Crystals that contain zinc and their formation energy, band gap and effective hole mass

We have now calculated the formation energy, band gap and effective hole mass for 11 crystals that contain zinc, using PBEsol in SIESTA 5.4.2, and the results are collected in the table.

| crystal | structure | formation energy (eV/atom) | band gap (eV) | hole mass (mₑ) |
|---|---|---|---|---|
| ZnSi2O5 | Cmcm | -2.3235 | 3.69 | 3.056 |
| MgZnSiO4 | Imma | -2.5452 | 3.13 | 1.134 |
| ZnHgSiSe4 | I-4 | -0.4142 | 1.15 | 0.582 |
| Mg3ZnCd2Se3S3 | Cm | -0.9676 | 1.72 | 0.407 |
| ZnHgSiSe2S2 | C2 | -0.4820 | 1.18 | 0.375 |
| ZnAlGaSe4 | I-4 | -0.7027 | 2.05 | 0.340 |
| Zn4PbTe5 | R3m | -0.2134 | 0.66 | 0.338 |
| Mg2Zn3Te3Se2 | R3m | -0.6131 | 0.77 | 0.287 |
| Zn2CdHg2S5 | Imm2 | -0.5724 | 0.71 | 0.246 |
| Zn2TeSe | Pmc2_1 | -0.4169 | 1.13 | 0.243 |
| Li4Zn4AsP3 | P-43m | -0.5325 | 0.96 | 0.200 |

- Where the band gap is larger, the formation energy is usually lower.
- The trend does not hold for ZnHgSiSe4 compared with Zn2CdHg2S5. With 1.15 eV against 0.71 eV, ZnHgSiSe4 has the larger band gap, but its formation energy of -0.4142 eV/atom is higher than that of Zn2CdHg2S5, which is -0.5724 eV/atom.
- The formation energy ranges from -2.5452 eV/atom for MgZnSiO4 up to -0.2134 eV/atom for Zn4PbTe5.